Table of Poisson's ratio, transverse speed of sound, lattice parameter a and elastic constant C13 for a set of crystals of space group I-4m2 that contain platinum

The table below lists the Poisson's ratio, transverse speed of sound, lattice parameter a and elastic constant C13 of 6 crystals of space group I-4m2 that contain platinum, all calculated with MACE-MPA-0 in MACE 0.3.16.

| crystal | Poisson's ratio | transverse speed of sound (km/s) | a (Å) | C13 (GPa) |
|---|---|---|---|---|
| Cu2PtRh | 0.3440 | 2.2 | 3.760 | 153.37 |
| AlCu2Pt | 0.3521 | 2.2 | 3.849 | 144.99 |
| FeCoPt2 | 0.3259 | 2.4 | 3.777 | 172.50 |
| Ti3NiPt2Ge3 | 0.3413 | 2.5 | 4.151 | 127.52 |
| LaFePtSi2 | 0.2468 | 2.8 | 4.131 | 80.01 |
| ZrNiPtSi2 | 0.3165 | 2.9 | 3.810 | 157.04 |

- Crystals with a larger lattice parameter a mostly have a lower elastic constant C13, though the trend is not strict.
- An exception to this trend shows up with FeCoPt2 and Cu2PtRh. Although FeCoPt2 has the larger lattice parameter a of the two (3.777 Å against 3.760 Å), its elastic constant C13 is higher, at 172.50 GPa against 153.37 GPa.
- At the top of the range, the lattice parameter a of Ti3NiPt2Ge3 is largest, at 4.151 Å. At the bottom sits Cu2PtRh, with 3.760 Å.